**Calculated Debye temperature and formation energy of crystals that contain potassium**

The table below lists the Debye temperature and formation energy of 13 crystals that contain potassium, all calculated at the MACE-MPA-0 level with MACE.

| crystal | elastic Debye temperature (K) | formation energy (eV/atom) |
|---|---|---|
| K2TaSbO6 (P4/mmm) | 594.7 | -2.238 |
| KHf2BiO6 (P4/mmm) | 386.7 | -2.770 |
| KSbO2 (R-3m) | 340.1 | -1.347 |
| RbKTe3 (Cmc2_1) | 114.9 | -0.744 |
| K2MgO2 (Immm) | 279.9 | -1.649 |
| KLaRu2O6 (P4/mmm) | 434.0 | -1.842 |
| KScSn2O6 (Amm2) | 480.2 | -2.087 |
| K2Si2Pb2O7 (P-3) | 268.0 | -2.273 |
| KLaTiRuO6 (P4/mmm) | 518.5 | -2.516 |
| KNa2PS4 (I-42m) | 246.1 | -0.934 |
| KLaHf2O6 (Pmm2) | 445.5 | -3.455 |
| CsKTl2O2 (P-1) | 134.1 | -1.033 |
| Rb2K2Br2O (I4/mmm) | 163.8 | -1.574 |

On the whole, crystals with a higher Debye temperature have a lower formation energy, though the tendency is not without exceptions. The tendency does not hold for K2TaSbO6 and KHf2BiO6. Although the Debye temperature of K2TaSbO6 is higher (594.7 K as against 386.7 K), its formation energy of -2.238 eV/atom is higher than the -2.770 eV/atom of KHf2BiO6. If one separates the 3 crystals that contain lanthanum from the others, the mean formation energy is -2.604 eV/atom in the first group and -1.665 eV/atom in the second.